Below you'll find mean nearest-neighbour distance and minimum direct gap of 11 crystals that contain oxygen, as calculated with revPBE in SIESTA.

| crystal | structure | mean nearest-neighbour distance (Å) | minimum direct gap (eV) |
|---|---|---|---|
| Sr3Hf2SnO9 | P-3m1 | 2.2504 | 4.02 |
| SnPbO3 | R32 | 2.2212 | 1.23 |
| SiGeO4 | F-43m | 1.6520 | 3.56 |
| KCO2 | Pbam | 1.6878 | 2.82 |
| Hf3SnO8 | P-43m | 2.0977 | 3.57 |
| SrTiO3 | I4/mcm | 2.1408 | 1.78 |
| SnCO4 | I-4 | 1.5177 | 3.07 |
| Ba2ZrTiO6 | Amm2 | 2.1499 | 3.13 |
| SnO2 | P6_222 | 1.9882 | 1.76 |
| Hf3SnO8 | I-42m | 2.0674 | 3.34 |
| SiO2 | P3_121 | 1.6403 | 6.06 |

For SnCO4 the mean nearest-neighbour distance is 1.5177 Å, the smallest in the set, whereas Sr3Hf2SnO9 reaches 2.2504 Å, the largest. Comparing minimum direct gap with mean nearest-neighbour distance across the table, I don't see a clear pattern. Between SnCO4 and Ba2ZrTiO6 there is little difference in minimum direct gap (3.07 eV vs. 3.13 eV), but a clear one in mean nearest-neighbour distance (1.5177 Å vs. 2.1499 Å).